Crystals of space group Fm-3m: degree of spin polarisation near the Fermi level and net spin moment per atom

We calculated degree of spin polarisation near the Fermi level and net spin moment per atom for 8 crystals of space group Fm-3m with r2SCAN, using VASP, and put the results in the table below. The geometries come from an earlier relaxation with PBEsol. The mean atomic mass follows directly from the chemical formula, so no calculation was needed for it.

```
crystal    mean atomic mass (u)  degree of spin polarisation (%)  net moment per atom (μB)
Fe3Ni                        57                            62.37                       2.3
Fe3Ge                        60                            43.06                       1.7
FeNi6Pt                      75                            58.29                       1.0
CoNi7                        59                            77.19                       0.9
CoNi6Pt                      76                            64.21                       0.8
Cs2NaMnF6                    46                           100.00                       0.4
Sr2RuSnO6                    49                            99.29                       0.2
Cs2TiInH6                    43                           100.00                       0.1
```

The 3 crystals that contain iron have a mean degree of spin polarisation near the Fermi level of 54.57 %, the rest 88.14 %. Degree of spin polarisation near the Fermi level and net spin moment per atom mostly pull in opposite directions in this table. It doesn't hold for Fe3Ni compared with Fe3Ge. Its degree of spin polarisation near the Fermi level is higher (62.37 % against 43.06 %), yet its net spin moment per atom, at 2.3 μB, is larger than that of Fe3Ge, at 1.7 μB.